The table lists the degree of spin polarisation near the Fermi level, net spin moment per atom and density of states near the Fermi level of 15 crystals of three elements, calculated with r2SCAN in the unnamed plane-wave code. The crystal structures used here had previously been relaxed with PBE. No calculation is needed for the mean atomic mass, which follows from the composition given by the formula.

| crystal | structure | degree of spin polarisation (%) | net moment per atom (μB) | DOS within 0.2 eV of the Fermi level (states/eV per atom) | mean atomic mass (u) |
|---|---|---|---|---|---|
| MnFe7N2 | P4/mmm | 63 | 2.2 | 0.54 | 47 |
| Fe2CoNi | Cm | 61 | 2.0 | 0.68 | 57 |
| FeCoB2 | Pmn2_1 | 51 | 0.3 | 0.44 | 34 |
| SmHfSi | I4/mmm | 74 | 2.2 | 1.68 | 119 |
| FeNiW6 | Pm-3 | 2 | 0.4 | 0.76 | 152 |
| FeCo3B2 | Fmm2 | 48 | 1.1 | 0.40 | 42 |
| Zr3Mn3Bi2 | R32 | 3 | 1.0 | 0.82 | 107 |
| Fe5Ni4Pt | Pmmm | 54 | 1.8 | 0.62 | 71 |
| MnFe2Co | P2/m | 38 | 2.6 | 0.56 | 56 |
| TiNbO4 | I-4m2 | 79 | 0.1 | 0.42 | 34 |
| CrCuAs | P-62m | 98 | 1.3 | 0.26 | 63 |
| NiCu2Ru | Cm | 48 | 0.3 | 0.81 | 72 |
| SmSbTe | P4/nmm | 62 | 1.8 | 1.18 | 133 |
| Fe7NiN2 | P4/mmm | 66 | 2.0 | 0.56 | 48 |
| Zr2TiSe6 | Immm | 58 | 0.1 | 0.38 | 78 |

The density of states near the Fermi level ranges from 0.26 states/eV per atom for CrCuAs to 1.68 states/eV per atom for SmHfSi. A higher mean atomic mass is, for most entries, accompanied by a higher density of states near the Fermi level. This does not apply to every pair. Zr2TiSe6 has a higher mean atomic mass than Fe7NiN2 (78 u and 48 u) and nevertheless a lower density of states near the Fermi level (0.38 states/eV per atom and 0.56 states/eV per atom). The tendency is also not followed by CrCuAs relative to MnFe7N2. The mean atomic mass is higher for CrCuAs (63 u) than for MnFe7N2 (47 u), whereas the density of states near the Fermi level is lower for CrCuAs (0.26 states/eV per atom) than for MnFe7N2 (0.54 states/eV per atom).